## Calculated ionisation energy and band gap for films with (11-20) faces that contain sulfur

The table lists the ionisation energy and band gap of 7 films with (11-20) faces that contain sulfur, calculated with PBEsol in PySCF 2.15.1. The structures come from a prior relaxation with PBE.

```
crystal             crystal structure   film  ionisation energy (eV)  band gap (eV)
Pb3SeS2(11-20)                  P-3m1  8.6 Å                     4.7           1.24
CdHgS2(11-20)                     R3m  4.2 Å                     5.8           1.69
SnPb2TeS2(11-20)                 P3m1  6.5 Å                     4.3           0.48
Hg3TeSeS(11-20)                  P3m1  4.5 Å                     5.3           1.30
Cd2SeS(11-20)                    P3m1  6.4 Å                     5.9           1.86
Sn2Pb3Se3S2(11-20)               R-3m  8.6 Å                     4.7           0.98
La2Se2S(11-20)                  P-6m2  7.0 Å                     3.3           0.54
```

In most pairs of crystals, the one with the higher ionisation energy also has the larger band gap. SnPb2TeS2(11-20) breaks the pattern relative to La2Se2S(11-20). Its ionisation energy is higher (4.3 eV against 3.3 eV), and still its band gap is smaller (0.48 eV against 0.54 eV). SnPb2TeS2(11-20) shows the smallest band gap, 0.48 eV, and Cd2SeS(11-20) the largest, 1.86 eV.